The table below lists the Poisson's ratio, longitudinal speed of sound and transverse speed of sound of 9 crystals that contain nitrogen, all calculated with r2SCAN+D3(BJ) in the unnamed code.

| crystal | Poisson's ratio | longitudinal speed of sound (km/s) | transverse speed of sound (km/s) |
|---|---|---|---|
| Sc2AlN3 (Immm) | 0.20 | 10.3 | 6.3 |
| Sc4CN3 (Pm-3m) | 0.21 | 9.7 | 5.9 |
| GaAlN2 (R-3m) | 0.20 | 9.4 | 5.8 |
| Sc2GaN3 (Immm) | 0.24 | 8.8 | 5.1 |
| Sc3In2N5 (I4/mmm) | 0.23 | 8.0 | 4.8 |
| Al2Ga3InN6 (C2/m) | 0.24 | 8.1 | 4.7 |
| ScAlGa4N6 (Cm) | 0.29 | 7.7 | 4.2 |
| Sc3Ga2InN6 (R3) | 0.33 | 6.9 | 3.4 |
| Sr6GaN5 (P6_3/mcm) | 0.30 | 5.0 | 2.7 |

The transverse speed of sound is highest for Sc2AlN3 (6.3 km/s) and lowest for Sr6GaN5 (2.7 km/s). The longitudinal speed of sound tends to follow the transverse speed of sound, being higher for most crystals whose transverse speed of sound is higher. Sc3In2N5 and Al2Ga3InN6 run against this tendency. Although the transverse speed of sound of Sc3In2N5 is higher, 4.8 km/s as against 4.7 km/s, its longitudinal speed of sound (8.0 km/s) is lower than that of Al2Ga3InN6 (8.1 km/s).